Distance to the site's neighbours and change in volume per atom of point defects in crystals that contain phosphorus

The following 12 point defects in crystals that contain phosphorus are listed with their distance to the site's neighbours and change in volume per atom, as calculated in VASP 6.6.1 with r2SCAN.

```
crystal	crystal structure	defect	mean distance to neighbours (Å)	change in volume (%)
Ga3B4P7	I-4m2	25% Sn	2.5314	13.1
Na3AlP2	Ibam	6.25% Te	2.8438	2.9
Sr2Cu6P5	I4/mmm	20% As	2.4862	2.6
In8As5P3	P2	12.5% Sn	2.6891	2.0
P3N5	Imm2	16.7% Si	1.6861	1.9
In2PTe	R-3m	Se-doped, cell of 28 atoms	2.9287	1.4
GaAlP2	P-4m2	Hg-doped, cell of 32 atoms	2.5157	1.2
Ga5InP6	P3m1	Al-doped, cell of 36 atoms	2.3724	0.1
Ga2InP3	P3m1	Si-doped, cell of 24 atoms	2.3125	0.0
K4HgP2	R-3m	Ba-doped, cell of 28 atoms	3.6815	-0.1
In3SbAsP	Pm	Si-doped, cell of 24 atoms	2.5615	-0.6
CdSnP2	I-42d	Ge-doped, cell of 40 atoms	2.3538	-1.3
```

Change in volume per atom ranges from -1.3 % for Ge-doped CdSnP2 to 13.1 % for Ga3B4P7 with 25% Sn. No clear connection between distance to the site's neighbours and change in volume per atom is apparent here. Similar distance to the site's neighbours, different change in volume per atom: Ga3B4P7 with 25% Sn (2.5314 Å, 13.1 %) and Hg-doped GaAlP2 (2.5157 Å, 1.2 %).